Debye temperature and volume per atom for a set of crystals of space group I-4m2

For 18 crystals of space group I-4m2 I computed Debye temperature and volume per atom at the LDA level in GPAW 26.7.0. The table gives the values.

```
crystal     elastic Debye temperature (K)  volume per atom (Å³)
In3SbAs2                           226.94                 29.21
GaIn2SbAs2                         242.53                 27.35
BeCd2Te2S                          228.11                 25.67
CdHg2S3                            180.46                 24.38
BeCd2Se3                           236.09                 23.11
Al2InAs2P                          349.01                 23.03
Si2Ge3Sn                           369.90                 22.97
AlGa2SbP2                          368.54                 22.38
AlGa2AsP2                          415.68                 20.80
In2BAsP2                           317.33                 20.25
GaB2SbAs2                          459.56                 17.49
AlGa2P2N                           491.76                 16.81
Be2CdS3                            433.95                 16.74
LaLuV2O8                           401.52                 13.31
LuYV2O8                            463.06                 12.41
ZrGeO4                             488.26                 12.07
HfGeO4                             429.47                 12.03
Lu2VPO8                            464.80                 11.68
```

The highest Debye temperature in the table belongs to AlGa2P2N (491.76 K), the lowest to CdHg2S3 (180.46 K). The volume per atom and the Debye temperature tend to move in opposite directions: a larger volume per atom usually comes with a lower Debye temperature. An exception is AlGa2P2N: its volume per atom (16.81 Å³) is larger than that of HfGeO4 (12.03 Å³), yet its Debye temperature (491.76 K) is higher than that of HfGeO4 (429.47 K). The mean Debye temperature is 269.65 K for the 4 crystals that contain cadmium and 392.03 K for those that do not. BeCd2Se3 and Si2Ge3Sn have nearly the same volume per atom (23.11 Å³ and 22.97 Å³), but clearly different Debye temperatures: 236.09 K and 369.90 K.